## Table of ionisation energy and band gap: films with (11-20) faces

For 7 films with (11-20) faces we calculated the ionisation energy and band gap with PBE+D3(BJ) in Quantum ESPRESSO 7.5. The values are set out in the following table. Before these calculations, all structures had been relaxed using PBE.

| crystal | crystal structure | film | ionisation energy (eV) | band gap (eV) |
|---|---|---|---|---|
| GaInAsP(11-20) | R3m | 12.4 Å | 5.062 | 0.9 |
| In2AsP(11-20) | R3m | 8.6 Å | 5.063 | 1.0 |
| Al5As3P2(11-20) | R3m | 8.0 Å | 5.494 | 1.2 |
| CdTe(11-20) | wurtzite | 4.7 Å | 5.570 | 2.2 |
| MgZnO2(11-20) | P3m1 | 4.9 Å | 5.709 | 2.2 |
| MgZn4S5(11-20) | – | 8 Å, S at the surface | 6.182 | 2.6 |
| LiCl(11-20) | wurtzite | 11.8 Å | 7.592 | 5.9 |

On the whole, crystals with a higher ionisation energy also have a larger band gap. Splitting the table, the 3 crystals that contain phosphorus give a mean ionisation energy of 5.206 eV and the others 6.263 eV. The highest ionisation energy belongs to LiCl(11-20) (7.592 eV) and the lowest to GaInAsP(11-20) (5.062 eV).